### A survey of mean nearest-neighbour distance and density in crystals that contain nickel

Calculations with SevenNet-0 in SevenNet supplied the mean nearest-neighbour distance and density for the 7 crystals that contain nickel listed here.

```
crystal             mean nearest-neighbour distance (Å)  density (g/cm³)
Hf2NiCu (Amm2)                                     2.66           11.880
Al2NiAg (P2/m)                                     2.64            6.161
NiCu5 (P2/m)                                       2.51            9.023
NiPtGe2 (Pmc2_1)                                   2.42           10.876
Co2NiRu2Si10 (R3m)                                 2.35            5.303
FeNiSi2 (P2_1)                                     2.31            6.307
LiNiO2 (R-3m)                                      2.03            4.644
```

Crystals with a higher density tend, on the whole, to have a larger mean nearest-neighbour distance as well. The trend fails for NiPtGe2 against Al2NiAg: NiPtGe2 leads in density (10.876 g/cm³ against 6.161 g/cm³), but its mean nearest-neighbour distance is smaller (2.42 Å against 2.64 Å). The spread in mean nearest-neighbour distance is bounded by LiNiO2, at 2.03 Å, and Hf2NiCu, at 2.66 Å.